## Crystals of space group Amm2: formation energy and minimum direct gap

The table lists the formation energy and minimum direct gap of 9 crystals of space group Amm2, calculated with PBE in CP2K.

```json
[
  {"crystal": "Ga4Au4TeSe6S", "formation energy (eV/atom)": -0.2206, "minimum direct gap (eV)": 0.59},
  {"crystal": "Cs5LiS6", "formation energy (eV/atom)": -0.8617, "minimum direct gap (eV)": 1.42},
  {"crystal": "ZrHf2SnO8", "formation energy (eV/atom)": -2.9662, "minimum direct gap (eV)": 3.00},
  {"crystal": "Na5LiS6", "formation energy (eV/atom)": -0.8311, "minimum direct gap (eV)": 1.59},
  {"crystal": "VSn2SbO6", "formation energy (eV/atom)": -1.5138, "minimum direct gap (eV)": 1.27},
  {"crystal": "CaTiSeO2", "formation energy (eV/atom)": -2.3267, "minimum direct gap (eV)": 2.31},
  {"crystal": "SrSn2PbO6", "formation energy (eV/atom)": -1.6604, "minimum direct gap (eV)": 1.78},
  {"crystal": "Ge4Sn2TeSeS4", "formation energy (eV/atom)": -0.2458, "minimum direct gap (eV)": 0.68},
  {"crystal": "KScZr2O6", "formation energy (eV/atom)": -3.0400, "minimum direct gap (eV)": 3.62}
]
```

Ga4Au4TeSe6S has the highest formation energy in the table, -0.2206 eV/atom, and KScZr2O6 the lowest, -3.0400 eV/atom. The formation energy tends to be lower where the minimum direct gap is larger. This does not hold for Na5LiS6 and VSn2SbO6. The minimum direct gap of Na5LiS6, 1.59 eV, exceeds the 1.27 eV of VSn2SbO6, but the formation energy of Na5LiS6 is higher: -0.8311 eV/atom against -1.5138 eV/atom. The 4 crystals that contain sulfur have a mean formation energy of -0.5398 eV/atom, the others one of -2.3014 eV/atom.